## Calculated values of distance to the site's neighbours, maximum gap near the Fermi level and substitution energy for point defects in crystals that contain germanium

The table below lists 12 point defects in crystals that contain germanium together with their distance to the site's neighbours, maximum gap near the Fermi level and substitution energy, all of which were calculated with r2SCAN+rVV10 in VASP.

| crystal | crystal structure | defect | mean distance to neighbours (Å) | max. gap near the Fermi level (eV) | substitution energy (eV) |
|---|---|---|---|---|---|
| GeSb4Te7 | P-3m1 | Pb-doped, cell of 48 atoms | 3.1671 | 0.23 | -0.5 |
| GeSb2Te4 | R3m | Sn-doped, cell of 28 atoms | 3.0905 | 0.26 | -0.4 |
| GeBiSbTe4 | R3m | Se-doped, cell of 28 atoms | 2.8699 | 0.58 | -0.2 |
| GeBi2Te4 | R-3m | Br-doped, cell of 28 atoms | 3.0998 | 0.82 | -0.2 |
| GeSb2Te3S | R3m | Au-doped, cell of 28 atoms | 2.6259 | 0.38 | 0.5 |
| Sc2Ge2Te5 | P-3m1 | As-doped, cell of 36 atoms | 2.7445 | 0.63 | 0.5 |
| GeBi4Se7 | P-3m1 | Zn-doped, cell of 36 atoms | 3.0582 | 0.61 | 0.5 |
| Ge3SnSe3S | Pm | Bi-doped, cell of 32 atoms | 2.7848 | 0.74 | 0.6 |
| Sc4GeTe7 | P-3m1 | Sb-doped, cell of 36 atoms | 2.9813 | 0.59 | 1.3 |
| GeS | Pnma | I-doped, cell of 32 atoms | 2.9461 | 1.16 | 1.5 |
| Ge7SnSe8 | Cm | Bi-doped, cell of 32 atoms | 2.7808 | 0.73 | 1.9 |
| GeSe | Pnma | C-doped, cell of 32 atoms | 1.9468 | 0.88 | 3.9 |

On the whole, the maximum gap near the Fermi level and the substitution energy rise together: where the maximum gap near the Fermi level is larger, the substitution energy is mostly higher too, with some exceptions. A counterexample is provided by Br-doped GeBi2Te4, whose maximum gap near the Fermi level of 0.82 eV is larger than the 0.59 eV of Sb-doped Sc4GeTe7, while its substitution energy (-0.2 eV) is nevertheless lower than the 1.3 eV of Sb-doped Sc4GeTe7. Throughout, the defects carry no charge, and their energies assume that atoms are exchanged with the pure elements.